Listed here are 9 crystals of space group C2/m together with their band gaps, as calculated in Quantum ESPRESSO 7.5 at the PBE+D3 level. Before these calculations, the structures had been relaxed using PBEsol. No calculation is needed for the mean atomic mass, which is determined by the formula.

| crystal | band gap (eV) | mean atomic mass (u) |
|---|---|---|
| Li5SbO5 | 3.18 | 21 |
| Au3SnBi2 | 0.00 | 188 |
| ZnSnO3 | 0.90 | 46 |
| BaCO3 | 4.40 | 39 |
| In2Au3Sn | 0.00 | 157 |
| In2O3 | 0.98 | 56 |
| CdCuS2 | 0.00 | 60 |
| ZnCuS2 | 0.00 | 48 |
| Al2O3 | 4.66 | 20 |

Splitting the table, the 5 crystals that contain oxygen give a mean band gap of 2.82 eV, while the others give 0.00 eV. There is a broad tendency for the mean atomic mass to fall as the band gap rises, with some exceptions. BaCO3 does not follow this pattern: its band gap is larger than that of Li5SbO5 (4.40 eV against 3.18 eV), yet its mean atomic mass is higher (39 u against 21 u).